Using LAMMPS with rigid-ion Morse, the shear modulus and elastic constant C12 were calculated for 15 crystals that contain oxygen, and the table below presents them side by side.

| crystal | structure | shear modulus (GPa) | C12 (GPa) |
|---|---|---|---|
| SiGeO4 | P-42_1m | 157.4 | 158.71 |
| ScAl3O6 | R3 | 111.8 | 183.03 |
| LiAlO2 | R-3m | 106.5 | 146.62 |
| ScFeO3 | R32 | 103.1 | 162.31 |
| MgO | rock salt | 101.0 | 105.14 |
| Ba3Zr2SnO9 | P-3m1 | 98.6 | 101.52 |
| Mn3Co2O5 | R-3m | 81.4 | 88.36 |
| Ti2AlCuO6 | R3 | 80.6 | 142.04 |
| TiCoNiSnO6 | R3 | 71.6 | 122.14 |
| SiGeO4 | F-43m | 41.0 | 108.95 |
| MgZn5O6 | R3 | 37.4 | 135.52 |
| TiSiO4 | P-3m1 | 35.3 | 82.87 |
| MgZnO2 | I-42d | 33.8 | 126.81 |
| Ba4SrO5 | I4/m | 31.0 | 34.81 |
| Ba3SnO5 | I4/mcm | 30.5 | 27.04 |

Crystals with a higher shear modulus tend to have a higher elastic constant C12 as well, although this is a tendency rather than a strict rule. A counterexample is provided by Ba3Zr2SnO9, whose shear modulus of 98.6 GPa is higher than the 37.4 GPa of MgZn5O6, while its elastic constant C12 (101.52 GPa) is nevertheless lower than the 135.52 GPa of MgZn5O6.

The same reversal appears when Mn3Co2O5 is compared with MgZnO2. The shear modulus of Mn3Co2O5, 81.4 GPa, is higher than that of MgZnO2, 33.8 GPa, whereas the elastic constant C12 of Mn3Co2O5 is lower, at 88.36 GPa against 126.81 GPa. The elastic constant C12 ranges from 27.04 GPa for Ba3SnO5 up to 183.03 GPa for ScAl3O6, so these two crystals mark the lowest and the highest elastic constant C12 in the table. Grouping the table in two, the 3 crystals that contain barium reach a mean elastic constant C12 of 54.46 GPa, and the other crystals one of 130.21 GPa.